### Films that contain indium, calculated minimum direct gap and ionisation energy

The table below gives the minimum direct gap and ionisation energy of 9 films that contain indium, which I calculated with HSE06 in VASP. The crystal structures were relaxed beforehand with PBE.

| crystal | crystal structure | film | minimum direct gap (eV) | ionisation energy (eV) |
|---|---|---|---|---|
| LiInTe2(110) | I-42d | 6.9 Å | 2.4 | 6.030 |
| InAgSe2(110) | I-42d | 6.6 Å | 2.2 | 6.281 |
| AlInAsP(11-20) | R3m | 8.2 Å | 2.2 | 5.704 |
| CuInS2(110) | I-42d | 5.9 Å | 2.0 | 5.961 |
| InAlSb2(11-20) | P3m1 | 9.1 Å | 1.9 | 5.273 |
| In2SbAs(11-20) | P3m1 | 6.8 Å | 1.6 | 5.375 |
| Ga2InAs3(100) | I-4m2 | 10.4 Å | 1.4 | 5.234 |
| InN(110) | zinc blende | 8.9 Å | 1.1 | 5.851 |
| GaIn2Sb3(010) | Imm2 | 13.8 Å | 0.9 | 4.812 |

I see a general tendency for minimum direct gap and ionisation energy to increase together. The tendency does not hold for InAlSb2(11-20) and InN(110). Although InAlSb2(11-20) has the larger minimum direct gap, 1.9 eV compared with 1.1 eV, its ionisation energy of 5.273 eV is lower than the 5.851 eV of InN(110). Taking only the 3 crystals that contain antimony, the mean ionisation energy is 5.153 eV, compared with 5.843 eV for all other entries.